**Calculated values of band gap and effective hole mass for crystals of three elements**

Calculations with PBE+D3(BJ) in PySCF supply the band gap and effective hole mass of 16 crystals of three elements, and the table collects the results. Before these calculations, the crystal structures had been relaxed with a different method, namely PBEsol.

```json
[
  {"crystal": "Cs2IBr (P4/mmm)", "band gap (eV)": 4.109, "hole mass (mₑ)": 0.781},
  {"crystal": "Cs2IBr (Pmmm)", "band gap (eV)": 3.850, "hole mass (mₑ)": 0.996},
  {"crystal": "Li4SeS (R-3m)", "band gap (eV)": 3.390, "hole mass (mₑ)": 0.626},
  {"crystal": "Li8SeO3 (Pm-3m)", "band gap (eV)": 2.778, "hole mass (mₑ)": 0.918},
  {"crystal": "Li8Se3O (Pm-3m)", "band gap (eV)": 2.488, "hole mass (mₑ)": 0.848},
  {"crystal": "Sr4TeS3 (Pm-3m)", "band gap (eV)": 2.414, "hole mass (mₑ)": 0.395},
  {"crystal": "Ba4SeS3 (Pm-3m)", "band gap (eV)": 2.117, "hole mass (mₑ)": 0.463},
  {"crystal": "Ba4Se3S (Pm-3m)", "band gap (eV)": 2.011, "hole mass (mₑ)": 0.425},
  {"crystal": "Sr4Te3S (Pm-3m)", "band gap (eV)": 1.955, "hole mass (mₑ)": 0.313},
  {"crystal": "GaAl3As4 (P-4m2)", "band gap (eV)": 1.488, "hole mass (mₑ)": 0.201},
  {"crystal": "Al3GaSb4 (P-4m2)", "band gap (eV)": 0.841, "hole mass (mₑ)": 0.143},
  {"crystal": "Al4SbAs3 (P-43m)", "band gap (eV)": 0.788, "hole mass (mₑ)": 0.209},
  {"crystal": "AgAu3O2 (R-3m)", "band gap (eV)": 0.783, "hole mass (mₑ)": 0.309},
  {"crystal": "Al4Sb3As (P-43m)", "band gap (eV)": 0.775, "hole mass (mₑ)": 0.184},
  {"crystal": "AlBAs2 (P-4m2)", "band gap (eV)": 0.683, "hole mass (mₑ)": 0.222},
  {"crystal": "In4AsP3 (Cm)", "band gap (eV)": 0.341, "hole mass (mₑ)": 0.074}
]
```

The two ends of the table in effective hole mass are Cs2IBr (Pmmm), with 0.996 mₑ, and In4AsP3, with 0.074 mₑ, the former having the largest effective hole mass and the latter the smallest effective hole mass. A general trend links the two properties, in that a larger effective hole mass usually comes with a larger band gap. A counterexample is provided by AlBAs2, whose effective hole mass of 0.222 mₑ is larger than the 0.143 mₑ of Al3GaSb4, while its band gap (0.683 eV) is nevertheless smaller than the 0.841 eV of Al3GaSb4.